### Crystals of three elements, calculated maximum zone-centre phonon frequency without LO shift and formation energy

For 17 crystals of three elements, maximum zone-centre phonon frequency without LO shift and formation energy were calculated with PET-MAD-S 1.6 using UPET. The results are listed below.

```
crystal   structure  max. phonon at Γ, no LO shift (cm⁻¹)  formation energy (eV/atom)
ScAuPb2     Heusler                                 104.9                     −0.0355
SrLaCd4       F-43m                                 155.4                     −0.3579
SnPbAs2       P-6m2                                 169.5                      0.1323
In3SbAs2       P3m1                                 210.9                     −0.3128
TaPdGe       P4/nmm                                 233.7                     −0.2771
PtRhMo2        P4mm                                 256.3                     −0.1003
AlAgSe2       I-42d                                 353.6                     −0.7432
Ba2MgCl6      P-3m1                                 355.9                     −2.5667
TiNbAl6        Cmmm                                 364.7                     −0.4522
Li2AlAg       F-43m                                 401.6                     −0.2307
Mg5Cd3S8       P3m1                                 404.0                     −1.3550
TiNbN2         Pmm2                                 622.9                     −1.5874
YSc5N6         C2/m                                 651.8                     −2.1536
AlW3C2     P6_3/mmc                                 671.8                      0.0833
Si5GeC2          Cm                                 706.3                      0.4291
MgZrN2         Ima2                                 793.2                     −1.0876
Li3SnC2        Imm2                                1903.6                      0.4311
```

No clear link between maximum zone-centre phonon frequency without LO shift and formation energy appears in these data. The 3 crystals that contain magnesium have a mean formation energy of −1.6698 eV/atom. The others average −0.3696 eV/atom.